Below are 7 films that contain tungsten with their work function and surface energy. I computed every value in CP2K at the rev-vdW-DF2 level.

\begin{tabular}{lrrrr}
\hline
crystal & crystal structure & film & work function (eV) & surface energy (J/m²) \\
\hline
WN(10-10) & wurtzite & 10.1 Å & 5.159 & 1.515 \\
WP2(100) & C2/m & 14.9 Å & 5.020 & 1.833 \\
WSiGe(110) & I4mm & 4.6 Å & 4.773 & 2.061 \\
WSi2(001) & I4/mmm & 11.7 Å & 4.668 & 2.697 \\
WMo2(001) & Fmmm & 20.2 Å & 4.726 & 3.133 \\
WMo(010) & Cmmm & 6.7 Å & 4.954 & 3.430 \\
NbW2(10-10) & CdI2 type & 11.7 Å & 4.420 & 3.632 \\
\hline
\end{tabular}

The surface energy ranges from 1.515 J/m² for WN(10-10) up to 3.632 J/m² for NbW2(10-10). The surface energy and the work function tend to run against each other: where the surface energy is higher, the work function is mostly smaller. Compare WMo(010) with WSi2(001). With 3.430 J/m² against 2.697 J/m², WMo(010) has a higher surface energy, yet its work function of 4.954 eV is larger than the 4.668 eV of WSi2(001).